Below are calculated values for 9 crystals of space group P3m1. The table gives the minimum direct gaps, computed with HSE06@PBE in GPAW. The crystal structures were relaxed beforehand with another method, r2SCAN. The mean atomic mass comes from the formula, not from the calculations.

| crystal | mean atomic mass (u) | minimum direct gap (eV) |
|---|---|---|
| HfSi2GeO8 | 36 | 5.96 |
| Zn4SiGeO8 | 35 | 3.84 |
| Si2GePbO8 | 39 | 3.22 |
| MgZnCd2S4 | 55 | 2.47 |
| MgZnCd4S6 | 61 | 2.33 |
| Zn5PbSe6 | 84 | 1.80 |
| Mg3CdTeS3 | 51 | 1.74 |
| Al3In5N8 | 48 | 1.53 |
| Zn4TeSe3 | 78 | 1.35 |

The minimum direct gap ranges from 1.35 eV for Zn4TeSe3 to 5.96 eV for HfSi2GeO8. As a tendency, the minimum direct gap is smaller in crystals whose mean atomic mass is higher. Compare MgZnCd4S6 with Al3In5N8. The mean atomic mass is 61 u for MgZnCd4S6 and 48 u for Al3In5N8. The minimum direct gap is 2.33 eV for MgZnCd4S6 and 1.53 eV for Al3In5N8, so it is larger for the crystal with the higher mean atomic mass. The mean minimum direct gap is 4.34 eV for the 3 crystals that contain germanium, and 1.87 eV for the others.